For 7 crystals that contain rubidium, the band gap and maximum atomic spin moment were calculated with PBE, using GPAW 26.7.0, and are collected in the table below. The crystal structures were relaxed beforehand with PBEsol. The mean atomic mass in the table is fixed by the formula of each crystal, so no calculation is needed for it.

\begin{tabular}{lrrrr}
\hline
crystal & structure & band gap (eV) & max. spin moment of an atom (μB) & mean atomic mass (u) \\
\hline
RbMnTe2 & I-4m2 & 0.000 & 3.681 & 99 \\
RbMnSb & P4/nmm & 0.659 & 3.690 & 87 \\
Rb3CrBr6 & I4/mmm & 1.456 & 2.731 & 79 \\
Rb2VAsP & Immm & 0.000 & 1.696 & 66 \\
RbKCu2Br3Cl3 & Cm & 0.000 & 0.056 & 60 \\
Rb4MoPbCl12 & R-3m & 0.000 & 1.467 & 59 \\
Rb3CrF6 & I4/mmm & 2.110 & 2.703 & 42 \\
\hline
\end{tabular}

There is a general trend in the table. When the mean atomic mass is higher, the maximum atomic spin moment is in most cases larger as well. Not every pair follows the tendency. RbKCu2Br3Cl3 has the higher mean atomic mass (60 u, compared with 42 u for Rb3CrF6), yet its maximum atomic spin moment is smaller (0.056 μB, compared with 2.703 μB). Of the crystals in the table, RbMnSb has the largest maximum atomic spin moment (3.690 μB) and RbKCu2Br3Cl3 has the smallest maximum atomic spin moment (0.056 μB).